## Table of crystals of space group P6/mmm that contain sulfur with density and volume per atom

The table lists density and volume per atom for 17 crystals of space group P6/mmm that contain sulfur. We compute all values with PBE in the unnamed plane-wave code. Volumes from PBE usually come out slightly larger than measured ones, which makes the densities slightly too low.

```
crystal    density (g/cm³)  volume per atom (Å³)
Co2S                 6.386                 13.00
In2S                 5.511                 26.29
Zr3S2                5.352                 20.96
HfWS4                5.306                 25.59
Ga2S                 5.090                 18.65
Cu4WS4               5.028                 20.78
ZnCd2Se2S            3.705                 35.87
Ge3Te2S              3.545                 39.44
TeS2F2               2.970                 25.69
K3Zr2S               2.908                 31.58
ScS4                 2.701                 21.30
RbAgS2               2.651                 40.32
Ga2SeS3              2.561                 33.99
BeAlS3               2.116                 20.74
Na2PS                1.989                 22.75
Be3S5                1.891                 20.56
NaS3                 1.740                 28.44
```

Comparing the density with the volume per atom across the table reveals no clear pattern. We compute density as mean atomic mass over volume per atom. For a mass in u and a volume in Å³, the factor 1.6605 converts the result to g/cm³. Among these crystals, RbAgS2 shows the largest volume per atom (40.32 Å³), while Co2S shows the smallest (13.00 Å³).